Here we collect 12 single layers and their energy above the bulk, electron affinity, ionisation energy and band gap. Every value was calculated with rev-vdW-DF2, using Quantum ESPRESSO 7.5.

```
crystal    energy above the bulk (J/m²)  electron affinity (eV)  ionisation energy (eV)  band gap (eV)
CdH2O2                             0.48                     2.5                     4.6            2.1
PbHClO                             0.44                     2.7                     6.1            3.4
WMoTe2Se2                          0.37                     3.8                     5.1            1.3
Ge2Bi2Se5                          0.31                     5.0                     5.7            0.7
Bi2S3                              0.29                     5.5                     6.6            1.1
GeSnSe2S2                          0.28                     5.8                     6.0            0.2
HgPbTe2                            0.28                     4.9                     5.4            0.5
Sn3Se2S4                           0.28                     5.5                     6.4            0.9
CdPSe3                             0.27                     4.5                     5.8            1.3
Ga2SeS                             0.25                     4.1                     6.2            2.1
PbIF                               0.24                     4.4                     6.7            2.3
CaCl2                              0.17                     2.6                     8.4            5.7
```

On the whole, the ionisation energy and the energy above the bulk move in opposite directions: a higher ionisation energy tends to come with a lower energy above the bulk. PbHClO and HgPbTe2 do not follow this. The ionisation energy of PbHClO is higher (6.1 eV versus 5.4 eV), but its energy above the bulk of 0.44 J/m² is higher than the 0.28 J/m² of HgPbTe2. PbHClO and GeSnSe2S2 are a good example that a similar ionisation energy does not mean a similar energy above the bulk: 6.1 eV and 6.0 eV, but 0.44 J/m² and 0.28 J/m². The highest energy above the bulk in the table belongs to CdH2O2 (0.48 J/m²), the lowest energy above the bulk to CaCl2 (0.17 J/m²).